# A table of volume per atom, density and formation energy for crystals that contain silicon

We calculated the volume per atom, density and formation energy of 14 crystals that contain silicon with rMS-RPBEl, using VASP. The results are shown in the table below.

```
crystal            volume per atom (Å³)  density (g/cm³)  formation energy (eV/atom)
LiIr2Si (Heusler)                  12.0             14.5                     −0.6528
PdPtSi2 (Pmn2_1)                   14.8             10.0                     −0.6369
Pt2SiGe3 (Pn-3m)                   17.6             10.0                     −0.3878
Pt4Si3Ge5 (P-43m)                  17.4              9.8                     −0.3872
Pt4Si5Ge3 (P-43m)                  16.7              9.4                     −0.4012
PdSi (Pnma)                        14.7              7.6                     −0.5629
LiCo2Si (Heusler)                  10.0              6.3                     −0.3710
RuSi2 (P4/mmm)                     14.3              6.1                     −0.4241
FeRuSi4 (Pmma)                     13.3              5.6                     −0.3667
FeRuSi4 (P4/mmm)                   13.3              5.6                     −0.3482
FeSi2 (P4/mmm)                     12.3              5.0                     −0.3537
Mg2SiGeSe6 (R3)                    22.4              4.6                     −0.5043
MgSiSe3 (R-3)                      21.6              4.4                     −0.5603
Ca2SiO4 (I4/mmm)                   11.0              3.7                     −2.7513
```

Of all the crystals in the table, Mg2SiGeSe6 has the largest volume per atom, at 22.4 Å³, and LiCo2Si has the smallest volume per atom, at 10.0 Å³. The formation energy and the volume per atom show no clear connection in these results.